**Density, maximum zone-centre phonon frequency without LO shift and minimum optical phonon frequency of crystals of space group Pmc2_1 that contain germanium**

Density, maximum zone-centre phonon frequency without LO shift and minimum optical phonon frequency, calculated with PBEsol in VASP, for 6 crystals of space group Pmc2_1 that contain germanium. Values are below.

```
crystal   density (g/cm³)  max. phonon at Γ, no LO shift (cm⁻¹)  min. optical phonon at Γ (cm⁻¹)
CoCuSiGe            7.206                                   384                            124.7
ZnGeO2              4.660                                   656                             59.7
Si3Ge               3.160                                   487                             72.5
PdIrGe2            11.804                                   267                             79.1
Ni2SiGe             7.261                                   381                            125.4
NiPtSiGe           10.492                                   394                             92.4
```

Most crystals here follow one pattern. The higher the maximum zone-centre phonon frequency without LO shift, the lower the density. A few break it. ZnGeO2 is an exception with respect to Si3Ge. Its maximum zone-centre phonon frequency without LO shift is higher (656 cm⁻¹ against 487 cm⁻¹), but its density is higher (4.660 g/cm³ against 3.160 g/cm³). Density runs from 3.160 g/cm³ for Si3Ge up to 11.804 g/cm³ for PdIrGe2.